Table of density, mean nearest-neighbour distance and formation energy for crystals that contain tellurium

The table lists the density, mean nearest-neighbour distance and formation energy of 10 crystals that contain tellurium, which we calculate with LDA in VASP. We add the mean atomic mass from the formula. It is not a result of the calculations.

```
crystal,density (g/cm³),mean nearest-neighbour distance (Å),formation energy (eV/atom),mean atomic mass (u)
Hg3TeSeS (Imm2),8.097,2.62,-0.1725,140.07
BiSbTe3 (C2),7.551,2.93,-0.0435,142.71
Hf2TeSeS2 (P3m1),7.535,2.60,-1.1924,104.61
Sn4Te2SeS (C2/m),6.410,2.95,-0.3649,105.13
GeSb2Te2Se2 (I-4m2),6.396,2.83,-0.0567,104.18
Ge5Te2S3 (I4/mmm),5.517,2.63,-0.1691,71.45
Ga2TeSe (P-3m1),5.490,2.48,-0.3899,86.50
CeTe (zinc blende),5.178,3.03,-0.4933,133.86
Rb2TeBr6 (Fm-3m),4.553,2.91,-1.3466,86.44
Ca2Mg4Te3S3 (C2/m),3.974,2.69,-1.3870,54.70
```

The formation energy ranges from −1.3870 eV/atom for Ca2Mg4Te3S3 to −0.0435 eV/atom for BiSbTe3. The formation energy tends to rise with the density: where the density is higher, the formation energy is mostly higher too. The tendency does not hold for Hf2TeSeS2 and Ge5Te2S3. Although Hf2TeSeS2 has the higher density of the two, 7.535 g/cm³ against 5.517 g/cm³, its formation energy of −1.1924 eV/atom is lower than the −0.1691 eV/atom of Ge5Te2S3. Likewise, Hg3TeSeS shows the higher density (8.097 g/cm³, compared with 6.396 g/cm³ for GeSb2Te2Se2), while its formation energy is lower: −0.1725 eV/atom against −0.0567 eV/atom for GeSb2Te2Se2. We find nearly the same density for BiSbTe3 and Hf2TeSeS2, 7.551 g/cm³ and 7.535 g/cm³, while their values of formation energy, −0.0435 eV/atom and −1.1924 eV/atom, differ clearly.